Table: bulk modulus, elastic constant C44, density and minimum direct gap for crystals of three elements

The table below lists the bulk modulus, elastic constant C44, density and minimum direct gap of 13 crystals of three elements, all calculated with r2SCAN in the unnamed code.

\begin{tabular}{lrrrr}
\hline
crystal & bulk modulus (GPa) & C44 (GPa) & density (g/cm³) & minimum direct gap (eV) \\
\hline
ZrHfO4 (I-4m2) & 191 & 24.28 & 6.51 & 4.9 \\
LaH2F (P6/mmm) & 58 & 4.49 & 3.77 & 2.8 \\
Ga2CdO4 (spinel) & 182 & 90.31 & 6.57 & 2.5 \\
AlBiO3 (cubic perovskite) & 211 & 151.41 & 8.89 & 2.4 \\
Li3VS4 (P-43m) & 13 & 3.53 & 1.59 & 2.4 \\
GaCuO2 (R-3m) & 175 & 32.65 & 6.30 & 2.2 \\
Zn5CdS6 (P3m1) & 74 & 24.88 & 4.27 & 2.2 \\
MgTiN2 (P3m1) & 192 & 12.90 & 3.82 & 2.1 \\
NaCoO2 (R-3m) & 159 & 85.07 & 5.10 & 1.9 \\
ScInN2 (P4/mmm) & 198 & 141.89 & 6.47 & 1.4 \\
Na6BiSb (P-6m2) & 20 & 8.85 & 3.25 & 0.6 \\
HgZnTe2 (P6\_3mc) & 44 & 15.84 & 6.78 & 0.4 \\
CuInS2 (P-4m2) & 74 & 36.73 & 4.74 & 0.3 \\
\hline
\end{tabular}

- The highest elastic constant C44 belongs to AlBiO3, with 151.41 GPa, and the lowest elastic constant C44 to Li3VS4, with 3.53 GPa.
- The density and the elastic constant C44 mostly rise together here, with a few crystals out of step.
- An exception to watch for is HgZnTe2. Its density of 6.78 g/cm³ is above the 5.10 g/cm³ of NaCoO2, and still its elastic constant C44 (15.84 GPa) is lower than that of NaCoO2 (85.07 GPa).
- Although ZrHfO4 and Ga2CdO4 are close in density (6.51 g/cm³ and 6.57 g/cm³), they are well apart in elastic constant C44 (24.28 GPa and 90.31 GPa).